# Computed mean nearest-neighbour distance, effective electron mass and formation energy for crystals that contain aluminium

We calculated the mean nearest-neighbour distance, effective electron mass and formation energy of 10 crystals that contain aluminium with PBEsol, running the calculations in VASP. The table gathers the results. The mean atomic mass in the table is not a result of the calculations. It follows directly from the chemical formula.

```
crystal                   mean atomic mass (u)  mean nearest-neighbour distance (Å)  electron mass (mₑ)  formation energy (eV/atom)
Al5GaSb3As3 (Pm)                          66.2                               2.5295               0.086                      -0.229
AlIn2As3 (Cc)                             80.2                               2.5167               0.026                      -0.272
GaAl3As4 (P-43m)                          56.3                               2.4580               0.141                      -0.401
Al2Ga5As6P (R3m)                          63.1                               2.4322               0.053                      -0.360
Al2Cu2SeS3 (C2)                           44.5                               2.2851               0.196                      -0.776
AlIn3B2Sb3P3 (P31m)                       70.9                               2.2609               0.183                       0.026
Sc4Al3N7 (R-3m)                           25.6                               2.1360               0.322                      -1.719
YAlO3 (cubic perovskite)                  32.8                               1.9905               0.446                      -3.343
Al2Ga3InAsN5 (P3)                         43.6                               1.9903               0.163                      -0.625
CdAl2O4 (Imma)                            32.9                               1.8886               0.289                      -2.354
```

As a rough rule, crystals with a higher formation energy also tend to have a higher mean atomic mass. Al5GaSb3As3 and AlIn2As3 run against this tendency. Al5GaSb3As3 has the higher formation energy of the two (-0.229 eV/atom and -0.272 eV/atom), while its mean atomic mass is lower (66.2 u and 80.2 u). If we take only the crystals that contain arsenic, there are 5 of them, and their mean formation energy is -0.377 eV/atom. The remaining ones come to -1.633 eV/atom. Start by finding the ends of the range. AlIn3B2Sb3P3 has the highest formation energy in the table, 0.026 eV/atom, and YAlO3 has the lowest formation energy, -3.343 eV/atom.